Crystals of space group P4/m: band gap and effective hole mass

For 7 crystals of space group P4/m, the band gap and effective hole mass were calculated with PBE in Quantum ESPRESSO and collected in the table below. PBE usually gives band gaps smaller than those measured, and this was expected to apply here as well.

| crystal | band gap (eV) | hole mass (mₑ) |
|---|---|---|
| KNa2SbI6 | 0.30 | 1.111 |
| Tl12Br8NF | 1.05 | 0.452 |
| KNa2SbBr6 | 0.78 | 0.527 |
| KNa2SbCl6 | 1.19 | 0.513 |
| Cs2SnPbI6 | 1.05 | 0.161 |
| Sr2HfSnO6 | 3.29 | 1.175 |
| Na2SnPbI6 | 1.12 | 0.172 |

Sorting the crystals by effective hole mass left their values of band gap without any clear pattern. Down the group, the band gap fell at every step: KNa2SbCl6 1.19 eV, KNa2SbBr6 0.78 eV, KNa2SbI6 0.30 eV.